The table lists effective hole mass, effective electron mass and ionisation energy for 6 sheets that contain selenium. All values were calculated at the LDA level with GPAW. The geometries come from an earlier relaxation with PBE+D3(BJ).

```
crystal              form  hole mass (mₑ)  electron mass (mₑ)  ionisation energy (eV)
Zr2Hf2Se3S5  single layer           0.171               0.340                     6.0
GaInSe2      single layer           3.433               0.150                     5.8
Sb4Se3S3         2 layers           0.347               0.132                     5.4
Sn2SeS3          2 layers           0.451               0.348                     6.4
BiSb5Te6Se3      2 layers           0.268               0.086                     4.9
InSe             3 layers           1.415               0.136                     5.7
```

The ionisation energy ranges from 4.9 eV for BiSb5Te6Se3 to 6.4 eV for Sn2SeS3. Every crystal holds the same rank in ionisation energy as in effective electron mass. 3 crystals in the table contain sulfur. Their mean ionisation energy is 5.9 eV, compared with 5.5 eV for the remaining ones.